Calculated ionisation energy and minimum direct gap of films with (100) faces

Consider the following 9 films with (100) faces. Their ionisation energy and minimum direct gap were calculated using CP2K at the LDA level, and the results are given in the table. It should be borne in mind that the atomic positions and cell shapes come from a prior relaxation with PBE.

| crystal | crystal structure | film | ionisation energy (eV) | minimum direct gap (eV) |
|---|---|---|---|---|
| ZnHg4Te5(100) | I-4m2 | 9.3 Å | 5.17 | 0.74 |
| GaAlAs2(100) | C2 | 14.2 Å | 5.17 | 0.87 |
| In5Sb3As2(100) | I-4m2 | 9.2 Å | 4.76 | 0.52 |
| MgZnF4(100) | P-42_1m | 9.5 Å | 9.36 | 4.30 |
| TiO2(100) | P4_2/mnm | 11.6 Å | 7.91 | 1.90 |
| Al2AsP(100) | P-4m2 | 17.9 Å | 5.53 | 1.34 |
| ZrSO(100) | P4/nmm | 3.6 Å | 6.71 | 2.10 |
| Si4Ge(100) | C2/m | 5.6 Å, H-capped | 5.14 | 1.84 |
| Si2Ge3Sn(100) | I-4m2 | 4.1 Å, H-capped | 4.61 | 1.42 |

The minimum direct gap is largest for MgZnF4(100) (4.30 eV) and smallest for In5Sb3As2(100) (0.52 eV). The minimum direct gap and the ionisation energy broadly rise together: the crystals with a larger minimum direct gap are, for the most part, those with a higher ionisation energy. Compare Si2Ge3Sn(100) with ZnHg4Te5(100). The minimum direct gap of Si2Ge3Sn(100) is larger (1.42 eV against 0.74 eV), while its ionisation energy is lower (4.61 eV against 5.17 eV). Of the crystals listed, 3 contain arsenic. Their mean minimum direct gap is 0.91 eV, against 2.05 eV for the others.